### Computed mean nearest-neighbour distance, density of states near the Fermi level, surface energy and work function for a set of films that contain lanthanum

Listed below are the mean nearest-neighbour distance, density of states near the Fermi level, surface energy and work function of 15 films that contain lanthanum, as obtained from calculations at the PBEsol level with Quantum ESPRESSO.

| crystal | crystal structure | film | mean nearest-neighbour distance (Å) | DOS within 0.2 eV of the Fermi level (states/eV per atom) | surface energy (J/m²) | work function (eV) |
|---|---|---|---|---|---|---|
| SrLa(11-20) | WC type | 9.6 Å | 3.6027 | 1.8 | 0.60 | 2.65 |
| La2Sb(100) | I4/mmm | 6.9 Å | 3.2560 | 1.5 | 0.93 | 2.85 |
| LaSn2(100) | Cmmm | 6.8 Å | 3.2170 | 0.9 | 0.99 | 3.73 |
| LaAu(010) | Cmcm | 5.7 Å | 3.0338 | 1.1 | 0.79 | 2.66 |
| LaSe(110) | rock salt | 8.5 Å | 2.9455 | 0.6 | 1.00 | 2.57 |
| LaInPt(10-10) | P-62m | 13.2 Å | 2.8742 | 0.8 | 1.23 | 2.93 |
| La2AuPt(010) | Amm2 | 3.9 Å | 2.8489 | 1.0 | 1.00 | 2.57 |
| LaSi(010) | Pnma | 7.9 Å | 2.7431 | 0.8 | 1.03 | 2.95 |
| LaRu3SiSb(11-20) | P-6m2 | 11.5 Å | 2.5832 | 0.8 | 1.64 | 4.05 |
| LaAl4Co(001) | Pmma | 13.8 Å | 2.5380 | 0.4 | 1.26 | 3.20 |
| LaMnSi(100) | P4/nmm | 10.0 Å | 2.4905 | 0.8 | 1.39 | 2.92 |
| LaNiPtSi2(100) | I4mm | 6.3 Å | 2.4708 | 0.8 | 1.52 | 4.05 |
| LaO(110) | rock salt | 9.0 Å | 2.4571 | 0.7 | 1.49 | 2.57 |
| LaNi2As2(100) | P4/nmm | 8.4 Å | 2.4543 | 0.7 | 1.16 | 4.04 |
| LaBC(100) | I4mm | 6.0 Å | 1.7759 | 0.6 | 1.30 | 3.52 |

Among the crystals in the table, SrLa(11-20) has the highest density of states near the Fermi level, at 1.8 states/eV per atom, and LaAl4Co(001) has the lowest density of states near the Fermi level, at 0.4 states/eV per atom. A positive relation between density of states near the Fermi level and mean nearest-neighbour distance is apparent. Crystals whose density of states near the Fermi level is higher generally have a larger mean nearest-neighbour distance, though not in every case. An exception is LaMnSi(100). Its density of states near the Fermi level (0.8 states/eV per atom) is higher than that of LaSe(110) (0.6 states/eV per atom), yet its mean nearest-neighbour distance, 2.4905 Å, is smaller than the 2.9455 Å of LaSe(110).